# Exciton binding energy and refractive index at 589 nm with excitons of crystals of three elements

The exciton binding energy and refractive index at 589 nm with excitons of 8 crystals of three elements were computed at the G0W0+BSE level with VASP 6.6.1. The table below collects the results. Before these calculations, the structures had been relaxed with r2SCAN. Mean atomic masses were taken from the formulas and did not come from the calculations.

| crystal | structure | binding energy of the lowest direct exciton (eV) | mean atomic mass (u) | refractive index at 589 nm, with excitons |
|---|---|---|---|---|
| Rb2PtCl6 | Fm-3m | 2.16 | 64.3 | 1.841 |
| LiAlS2 | P6_3/mmc | 0.36 | 24.5 | 2.351 |
| CaWO4 | I4_1/a | 1.39 | 48.0 | 2.030 |
| RbReO4 | I4_1/a | 3.19 | 55.9 | 1.663 |
| Li2ZrF6 | P-31m | 3.25 | 24.3 | 1.521 |
| Ca2SeS | P-4m2 | 0.47 | 47.8 | 2.119 |
| ZrSnS4 | I-4 | 0.41 | 56.4 | 2.452 |
| HfZnO3 | R-3 | 0.61 | 58.4 | 2.102 |

Of all entries, the refractive index at 589 nm with excitons of ZrSnS4 was highest (2.452), and that of Li2ZrF6 was lowest (1.521). Crystals with a higher refractive index at 589 nm with excitons mostly had a smaller exciton binding energy. ZrSnS4 and LiAlS2 did not follow this tendency. ZrSnS4 had the higher refractive index at 589 nm with excitons of the two (2.452 against 2.351), but its exciton binding energy of 0.41 eV was larger than the 0.36 eV of LiAlS2. The mean refractive index at 589 nm with excitons was 2.307 for the 3 crystals that contain sulfur, and 1.831 for the rest.